The table below gives maximum atomic spin moment, work function and surface energy for 11 films that contain nickel, calculated with PBEsol using VASP 6.6.1.

```
crystal         crystal structure    film  max. spin moment of an atom (μB)  work function (eV)  surface energy (J/m²)
FeNiB2(010)                P2_1/m   4.5 Å                             1.354                5.15                  3.247
CoNi(11-20)               WC type   4.9 Å                             1.916                4.56                  2.876
CoNiRu(11-20)                P3m1   5.1 Å                             1.711                4.57                  2.823
FeNi3(100)                 I4/mmm   7.0 Å                             3.003                4.82                  2.689
Fe4Ni(010)                   Fmmm   5.9 Å                             2.728                4.97                  2.681
FeNi(11-20)               WC type   3.7 Å                             2.945                4.40                  2.597
Fe3CoNiPd(010)                 Cm   5.4 Å                             2.992                4.75                  2.511
FeCoNi2(110)                 Pmmm   8.0 Å                             2.799                5.14                  2.412
MnFeNiPt(110)                P4mm   7.6 Å                             3.978                4.74                  2.279
Fe2NiRu(110)               P4/mmm   8.4 Å                             2.705                4.74                  2.266
FeNiF4(010)                  Cmmm  10.1 Å                             3.857                5.46                  0.421
```

Across the table, a higher surface energy tends to go with a smaller maximum atomic spin moment. Compare FeNi3(100) with Fe2NiRu(110). Although FeNi3(100) has the higher surface energy (2.689 J/m², against 2.266 J/m²), its maximum atomic spin moment of 3.003 μB is larger than the 2.705 μB of Fe2NiRu(110). A nearly equal surface energy does not mean a similar maximum atomic spin moment. MnFeNiPt(110) has 2.279 J/m² and 3.978 μB, Fe2NiRu(110) has 2.266 J/m² and 2.705 μB. Of the crystals listed, MnFeNiPt(110) has the largest maximum atomic spin moment (3.978 μB) and FeNiB2(010) the smallest (1.354 μB).